The surface energy, work function and mean nearest-neighbour distance of the 7 films that contain platinum in the following table are calculated values, obtained with PBE as implemented in VASP.

| crystal | crystal structure | film | surface energy (J/m²) | work function (eV) | mean nearest-neighbour distance (Å) |
|---|---|---|---|---|---|
| CuPt(11-20) | R-3m | 9.6 Å | 1.84 | 4.8 | 2.616 |
| HfPtSi(010) | Pnma | 5.9 Å | 2.23 | 4.5 | 2.531 |
| Cu2Pt(11-20) | P-3m1 | 6.7 Å | 1.73 | 4.7 | 2.520 |
| Pt2SiGe(010) | Pmc2_1 | 18.3 Å | 1.59 | 4.6 | 2.430 |
| PtSi(010) | Pnma | 5.5 Å | 1.40 | 4.8 | 2.397 |
| PdPtSi2(010) | Pmc2_1 | 6.1 Å | 1.83 | 4.9 | 2.393 |
| PtOsO4(010) | Cmmm | 12.9 Å | 0.80 | 6.2 | 1.981 |

Among the entries, HfPtSi(010) has the highest surface energy at 2.23 J/m², while PtOsO4(010) has the lowest, at 0.80 J/m². There is a general tendency for the surface energy to be higher in crystals whose mean nearest-neighbour distance is larger. Pt2SiGe(010) and PdPtSi2(010) go against this: Pt2SiGe(010) has the larger mean nearest-neighbour distance of the two (2.430 Å against 2.393 Å), yet its surface energy is lower (1.59 J/m² against 1.83 J/m²).